This entry records formation energy and effective hole mass of 14 crystals that contain magnesium. The values were calculated with PBEsol, using VASP 6.6.1.

| crystal | formation energy (eV/atom) | hole mass (mₑ) |
|---|---|---|
| Mg2Cd3O5 (Imm2) | -1.678 | 1.50 |
| Mg5Cd3S8 (Cmm2) | -1.115 | 0.58 |
| Mg4Cd4TeSe3S4 (Imm2) | -0.895 | 0.39 |
| Mg3SiGe2N6 (P31c) | -0.657 | 0.88 |
| MgNb2O6 (Pbcn) | -2.853 | 2.15 |
| Mg5Cd3S8 (P-42m) | -1.115 | 0.55 |
| Mg3Hg3Se4S2 (Cm) | -0.723 | 0.18 |
| Mg6BiAs3 (Cm) | -0.490 | 0.28 |
| CsMgBr3 (R-3m) | -1.799 | 1.16 |
| Mg5TeSe4 (Imm2) | -1.128 | 0.56 |
| Mg5ZnTeSe3S2 (Pm) | -1.087 | 0.50 |
| MgGeAs2 (Pna2_1) | -0.226 | 0.17 |
| Mg5ZnHg2Se4S4 (Imm2) | -0.940 | 0.38 |
| Mg3AsN (Pnma) | -0.804 | 0.21 |

- The largest effective hole mass was found for MgNb2O6, at 2.15 mₑ. The smallest effective hole mass was that of MgGeAs2, at 0.17 mₑ.
- In most pairs of crystals, the one with the higher formation energy had the smaller effective hole mass.
- Mg3SiGe2N6 and Mg5ZnTeSe3S2 did not fit the tendency. Mg3SiGe2N6 had the higher formation energy, -0.657 eV/atom against -1.087 eV/atom, and still the larger effective hole mass, 0.88 mₑ against 0.50 mₑ.
- Averaged over the 3 crystals that contain arsenic, the effective hole mass was 0.22 mₑ. For the rest it was 0.80 mₑ.